The following table reports calculated values of the band gap and volume per atom for 12 crystals that contain lead, obtained at the r2SCAN level in VASP. The mean atomic mass requires no calculation, since it is fixed by the formula of each crystal.

```
crystal            band gap (eV)  volume per atom (Å³)  mean atomic mass (u)
PbZrO3 (Pbam)                3.2                14.387                    69
MgAl4PbO8 (F-43m)            2.7                10.684                    33
Ti2SnPb3O9 (Pm)              2.6                13.069                    65
InPbI3 (Cmcm)                2.2                41.846                   141
MgCdPb2O4 (P4mm)             1.4                16.552                    77
Cs4PbTeC (R3m)               1.2                55.920                   125
CdPbTeSe (P3m1)              1.0                36.563                   132
NaLi2Pb (Heusler)            0.0                21.205                    61
GePb2 (fluorite)             0.0                30.500                   162
Ge6SnPb (P3m1)               0.0                26.552                    95
HfNb2Pb3O9 (Cmmm)            0.0                13.573                    75
SnPbTeS (P4/mmm)             0.0                29.844                   121
```

On the whole, the mean atomic mass and the volume per atom rise together: where the mean atomic mass is higher, the volume per atom is usually larger too. One departure from the trend concerns GePb2 and Cs4PbTeC. Although the mean atomic mass of GePb2 is higher, at 162 u compared with 125 u, its volume per atom is smaller, 30.500 Å³ against 55.920 Å³.

Likewise, HfNb2Pb3O9 has a higher mean atomic mass than NaLi2Pb, with 75 u against 61 u, but its volume per atom of 13.573 Å³ is nonetheless smaller than that of NaLi2Pb, which is 21.205 Å³. The volume per atom spans the range from 10.684 Å³ for MgAl4PbO8 to 55.920 Å³ for Cs4PbTeC.

It should be kept in mind that such calculations cannot establish whether every one of these crystals can actually be made, and some are known only on paper.